## Minimum optical phonon frequency, lattice parameter a and maximum zone-centre phonon frequency without LO shift, calculated for crystals of space group P-62m that contain tin

For each of 6 crystals of space group P-62m that contain tin, the table gives the minimum optical phonon frequency, lattice parameter a and maximum zone-centre phonon frequency without LO shift as calculated with MACE-MPA-0 in MACE 0.3.16.

```
crystal	min. optical phonon at Γ (cm⁻¹)	a (Å)	max. phonon at Γ, no LO shift (cm⁻¹)
Ti3Co3Si2Sn	105.8	6.1089	391.9
Ni6Sn2P	89.3	6.5260	414.3
Ni6Sn2B	86.1	6.5609	493.8
Ni6Sn2C	-42.6	6.6589	423.5
AlNi6Sn2	71.8	6.9522	347.2
Ge5Sn	65.2	7.1458	256.4
```

The lattice parameter a of Ge5Sn is the largest in the table, at 7.1458 Å, and that of Ti3Co3Si2Sn the smallest, at 6.1089 Å. As a tendency, a higher minimum optical phonon frequency goes with a smaller lattice parameter a. Compare AlNi6Sn2 with Ni6Sn2C: the minimum optical phonon frequency is 71.8 cm⁻¹ against -42.6 cm⁻¹, so higher for AlNi6Sn2, while the lattice parameter a of AlNi6Sn2 is larger, 6.9522 Å against 6.6589 Å.

Where a phonon frequency in the table is negative, it should be read as imaginary, and the structure is then not stable in this arrangement.